**Crystals of space group I-42m: mean nearest-neighbour distance and density**

This table covers 13 crystals of space group I-42m. For each crystal it gives the mean nearest-neighbour distance and density. The values come from calculations with PET-OMat-S in UPET 0.3.1.

| crystal | mean nearest-neighbour distance (Å) | density (g/cm³) |
|---|---|---|
| W3P | 2.478 | 16.271 |
| Zr2HfSnO8 | 2.051 | 7.257 |
| SrLi4Pb3N4 | 2.167 | 6.244 |
| Al3Co4SiGe4 | 2.409 | 5.959 |
| Zr3GeO8 | 1.962 | 5.837 |
| CdCu2SnTe4 | 2.667 | 5.805 |
| ZnCu2SiTe4 | 2.591 | 5.567 |
| ZrZnCu2Se4 | 2.464 | 5.268 |
| CdAg2I4 | 2.853 | 4.891 |
| AlGa2InAs4 | 2.509 | 4.804 |
| AlIn3P4 | 2.463 | 4.140 |
| Mg2InAgS4 | 2.486 | 3.442 |
| Al4CSN2 | 1.987 | 2.905 |

The highest density in the table belongs to W3P, at 16.271 g/cm³. The lowest belongs to Al4CSN2, at 2.905 g/cm³. In this table the mean nearest-neighbour distance and the density show no clear relation. The mean nearest-neighbour distance of W3P is 2.478 Å, close to the 2.463 Å of AlIn3P4. Yet the density of W3P is 16.271 g/cm³, while that of AlIn3P4 is 4.140 g/cm³.

Calculations of this kind do not show whether all of these crystals can be made. Some of them exist only on paper.